Results for crystals of space group P3m1: formation energy, volume per atom and density

For 8 crystals of space group P3m1, the formation energy, volume per atom and density were computed with SIESTA using PBEsol. The values are collected in the table below. The mean atomic mass is not a calculated result. It follows directly from the chemical formula.

```
crystal	formation energy (eV/atom)	volume per atom (Å³)	mean atomic mass (u)	density (g/cm³)
Si5Pb	0.2392	23.1	57.9	4.17
Ti3Cu5Mo2	0.1772	13.8	65.3	7.85
ScZr3HfAlN2	-1.1950	16.8	69.0	6.80
GeSn2C	0.6814	22.3	80.5	5.99
AgAsSe2	0.0290	26.9	85.2	5.26
InNi3PdBi	0.0126	15.0	101.0	11.20
Zn4Pb4Te5S3	-0.2798	31.7	114.0	5.98
Ag2AuSn	0.0680	19.0	132.9	11.61
```

Of the crystals listed, Zn4Pb4Te5S3 has the largest volume per atom, at 31.7 Å³, and Ti3Cu5Mo2 the smallest, at 13.8 Å³. Broadly speaking, density and volume per atom move in opposite directions: the crystals whose density is higher mostly show a smaller volume per atom. A comparison of Zn4Pb4Te5S3 with Si5Pb runs the other way. With 5.98 g/cm³ against 4.17 g/cm³, the density of Zn4Pb4Te5S3 is higher, while its volume per atom, 31.7 Å³ against 23.1 Å³, is larger. Of the two, Zn4Pb4Te5S3 has both the larger volume per atom and the higher density. The mean atomic mass resolves this: 114.0 u for Zn4Pb4Te5S3, 57.9 u for Si5Pb. With density defined as mass over volume per atom, the heavier atoms of Zn4Pb4Te5S3 account for the difference. Between GeSn2C and Zn4Pb4Te5S3, the density hardly differs (5.99 g/cm³ compared with 5.98 g/cm³), while the volume per atom differs markedly (22.3 Å³ compared with 31.7 Å³).